Table of mean nearest-neighbour distance, electron affinity and band gap for films that contain magnesium

This table contains 8 films that contain magnesium with their mean nearest-neighbour distance, electron affinity and band gap, calculated with PBEsol in Quantum ESPRESSO 7.5.

```
crystal           crystal structure    film  mean nearest-neighbour distance (Å)  electron affinity (eV)  band gap (eV)
MgC2(001)                    I4/mmm  14.1 Å                               1.5714                    4.81          1.814
Mg3ZnO4(010)                   C2/m   7.5 Å                               2.0278                    3.26          1.380
NaMgF3(100)                    Pnma   8.2 Å                               2.0071                    2.21          5.866
Mg3P2(111)                    Pn-3m   3.5 Å                               2.4233                    3.03          1.152
MgSiO3(001)                    C2/c   9.8 Å                               1.6862                    3.14          3.061
La2MgTiO6(11-20)                R-3  11.1 Å                               2.0170                    2.87          3.189
Li2MgPb(0001)              P6_3/mmc   4.3 Å                               2.7686                    2.57          0.249
MgCd3Se2S2(010)                  Cm  10.5 Å                               2.4914                    4.26          1.691
```

Band gap and mean nearest-neighbour distance tend to move in opposite directions across the table. The tendency does not hold for NaMgF3(100) compared with MgC2(001). Although NaMgF3(100) has the larger band gap (5.866 eV, against 1.814 eV for MgC2(001)), its mean nearest-neighbour distance of 2.0071 Å is larger than the 1.5714 Å of MgC2(001).